# Density, band gap and formation energy of crystals of three elements

The table below gives the density, band gap and formation energy of 10 crystals of three elements. I calculated all values with HSE06 in the unnamed plane-wave code.

| crystal | structure | density (g/cm³) | band gap (eV) | formation energy (eV/atom) |
|---|---|---|---|---|
| GdGaO3 | C2/m | 7.08 | 4.70 | −2.59 |
| La2MoO2 | I4/mmm | 5.72 | 0.00 | −1.76 |
| BaTiS4 | C2/c | 3.11 | 2.31 | −1.48 |
| Ca2PN3 | Cmce | 3.39 | 3.89 | −1.17 |
| Ti2WSi2 | P4/mbm | 7.67 | 0.00 | −0.74 |
| ZnHgSe2 | Pna2_1 | 6.75 | 1.01 | −0.58 |
| BaCa7Pb16 | Pm | 8.06 | 0.00 | −0.38 |
| TiCu4Pt | F-43m | 10.72 | 0.00 | −0.27 |
| NiCu4Sn | C2 | 9.04 | 0.00 | −0.02 |
| Ti2TaMo3 | P4/mmm | 9.84 | 0.00 | −0.01 |

A higher formation energy usually goes together with a higher density in this table. Compared with GdGaO3, Ca2PN3 has a higher formation energy, −1.17 eV/atom against −2.59 eV/atom. Its density, however, is lower: 3.39 g/cm³ for Ca2PN3 and 7.08 g/cm³ for GdGaO3. At 10.72 g/cm³, the density of TiCu4Pt is the highest in the set. The lowest density belongs to BaTiS4, with 3.11 g/cm³.